The table holds band gaps for 11 crystals of space group P-4m2 that contain nitrogen. The values come from LDA calculations run in FLEUR MaX-R8.1. The geometries come from a prior relaxation with PBE. Mean atomic mass comes from the formula alone, not from the calculations.

```
crystal   mean atomic mass (u)  band gap (eV)
Al2AsN                   35.72          0.000
In2AsN                   79.64          0.000
Ga2AsN                   57.09          0.000
GaAlN2                   31.18          2.650
In2PN                    68.66          0.000
ScAlN2                   24.99          2.050
Ga4P3N                   48.23          0.376
Sb2AsN                   83.11          0.000
AlBN2                    16.45          2.950
InAlN2                   42.45          1.026
Cu3Ag3N2                 67.78          0.550
```

On the whole, as mean atomic mass rises, band gap falls, with some departures. Compare Cu3Ag3N2 with Al2AsN: mean atomic mass 67.78 u against 35.72 u, band gap 0.550 eV against 0.000 eV. The mean atomic mass of Cu3Ag3N2 is higher, yet its band gap is larger. Mean band gap: 1.735 eV for the 5 crystals that contain aluminium, 0.154 eV for the rest.